Data set of point defects in crystals that contain tantalum with distance to the site's neighbours and change in volume per atom

With SevenNet-l3i5 in SevenNet, the distance to the site's neighbours and change in volume per atom were calculated for 11 point defects in crystals that contain tantalum. The table collects the results.

```
crystal      crystal structure                      defect  mean distance to neighbours (Å)  change in volume (%)
Ta3Nb3Ru2C4              P-3m1                      25% Ge                            2.965                   0.9
Ta6AgAu                   Pm-3  Cd-doped, cell of 32 atoms                            2.957                   0.4
Ta15W                    Pm-3m  Nb-doped, cell of 32 atoms                            2.879                   0.0
Ta6NbCu2Ru5                 Pm  Mn-doped, cell of 28 atoms                            2.861                  -1.0
Ba3SrTa2O9              P6_3/m   S-doped, cell of 30 atoms                            2.656                   1.3
TaInS2                   P-6m2   P-doped, cell of 36 atoms                            2.483                   0.3
Ta3Nb3B4C2               P-3m1   P-doped, cell of 36 atoms                            2.473                   2.3
TaNb6N7                  P-6m2                     4.76% F                            2.322                   0.3
TaNb3PN3                    Pm   C-doped, cell of 32 atoms                            2.319                   0.4
LiTaO3                    Cmcm   F-doped, cell of 30 atoms                            2.128                   1.4
Ta2O5                     Pmmn                    12.5% Rh                            1.982                  -0.7
```

At the top end of the change in volume per atom range stands P-doped Ta3Nb3B4C2 with 2.3 %. The bottom end is Mn-doped Ta6NbCu2Ru5 with -1.0 %. Sorting the entries by change in volume per atom does not put them in any recognisable order of distance to the site's neighbours.